# Outward shift of the neighbours, maximum shift of a host atom, gap between filled and empty levels and defect formation energy in point defects in crystals that contain gallium, calculated values

PBEsol calculations in VASP supply the outward shift of the neighbours, maximum shift of a host atom, gap between filled and empty levels and defect formation energy for the 8 point defects in crystals that contain gallium of this table.

<table>
<tr><th>crystal</th><th>crystal structure</th><th>defect</th><th>mean outward shift of neighbours (Å)</th><th>max. shift of a host atom (Å)</th><th>gap between filled and empty levels (eV)</th><th>defect formation energy (eV)</th></tr>
<tr><td>Ga5BP6</td><td>P3m1</td><td>B-on-Ga antisite (site 2 of 5), cell of 36 atoms</td><td>-0.28</td><td>0.31</td><td>0.52</td><td>0.629</td></tr>
<tr><td>Ga3AlN4</td><td>P-43m</td><td>Al vacancy, cell of 31 atoms</td><td>0.23</td><td>0.23</td><td>0.40</td><td>9.325</td></tr>
<tr><td>GaBP2</td><td>P3m1</td><td>P-on-Ga antisite, cell of 36 atoms</td><td>0.03</td><td>0.18</td><td>0.14</td><td>1.540</td></tr>
<tr><td>GaInN2</td><td>Pmc2_1</td><td>Ga vacancy, cell of 31 atoms</td><td>0.25</td><td>0.30</td><td>0.08</td><td>7.576</td></tr>
<tr><td>Ga2In5P7</td><td>Imm2</td><td>Ga-on-P antisite (site 2 of 4), cell of 28 atoms</td><td>0.06</td><td>0.14</td><td>0.00</td><td>2.022</td></tr>
<tr><td>YSc4GaN6</td><td>P2/m</td><td>N vacancy (site 1 of 4), cell of 23 atoms</td><td>0.07</td><td>0.15</td><td>0.00</td><td>2.565</td></tr>
<tr><td>Al5GaN6</td><td>P3m1</td><td>N vacancy (site 6 of 6), cell of 47 atoms</td><td>-0.04</td><td>0.08</td><td>0.00</td><td>5.800</td></tr>
<tr><td>AlGaIn2Sb4</td><td>R3m</td><td>In-on-Ga antisite, cell of 32 atoms</td><td>0.11</td><td>0.13</td><td>0.00</td><td>0.044</td></tr>
</table>

A larger gap between filled and empty levels mostly goes with a larger maximum shift of a host atom. The Al vacancy in Ga3AlN4 has a larger gap between filled and empty levels than the Ga vacancy in GaInN2 (0.40 eV against 0.08 eV). Its maximum shift of a host atom, at 0.23 Å, is nevertheless smaller than the 0.30 Å of the Ga vacancy in GaInN2. Averaged over the 3 crystals that contain indium, the gap between filled and empty levels is 0.03 eV, against 0.21 eV for the rest.

Energies are for neutral defects and refer to the pure elements as the source and sink of atoms.